Mean nearest-neighbour distances across crystals of space group P4/mmm

The table lists the mean nearest-neighbour distances of 18 crystals of space group P4/mmm, calculated with PBEsol in VASP. The mean atomic mass requires no calculation beyond the formula and is given for reference.

```
crystal     mean nearest-neighbour distance (Å)  mean atomic mass (u)
LuMnHg2                                  2.9156                157.77
MgTaN2                                   2.1271                 58.32
BaSnPb2O6                                2.2986                 76.64
HgCdTe2                                  2.9940                142.05
CsLaGe2O6                                2.0953                 51.31
Ba2LaNbO6                                2.2649                 60.25
Zr3TiN4                                  2.1883                 47.20
Sr2VNiO6                                 2.0199                 38.09
VInPb2O6                                 2.0992                 67.62
Li3TlTe2Se                               2.8429                 79.91
MgCdAg2                                  2.8640                 88.11
TiInRu2                                  2.6668                 91.21
HgPdPb2O4                                2.1497                 98.18
Cu4BrCl3                                 2.7282                 55.05
VGe2Pb                                   2.5958                100.85
K3TaBi2O9                                2.2082                 57.35
Y3Zn2Au                                  3.0417                 99.07
AlFe5Si4                                 2.3528                 41.85
```

- Mean atomic mass and mean nearest-neighbour distance broadly go together in this set, with a higher mean atomic mass usually matched by a larger mean nearest-neighbour distance.
- HgPdPb2O4 and Cu4BrCl3 run against this tendency. The mean atomic mass of HgPdPb2O4 is higher (98.18 u against 55.05 u), yet its mean nearest-neighbour distance is smaller (2.1497 Å against 2.7282 Å).
- Among the crystals listed, Y3Zn2Au has the largest mean nearest-neighbour distance (3.0417 Å) and Sr2VNiO6 the smallest (2.0199 Å).
- With mean atomic mass values of 98.18 u and 99.07 u, HgPdPb2O4 and Y3Zn2Au are close in this respect. Their mean nearest-neighbour distance, however, is 2.1497 Å and 3.0417 Å respectively.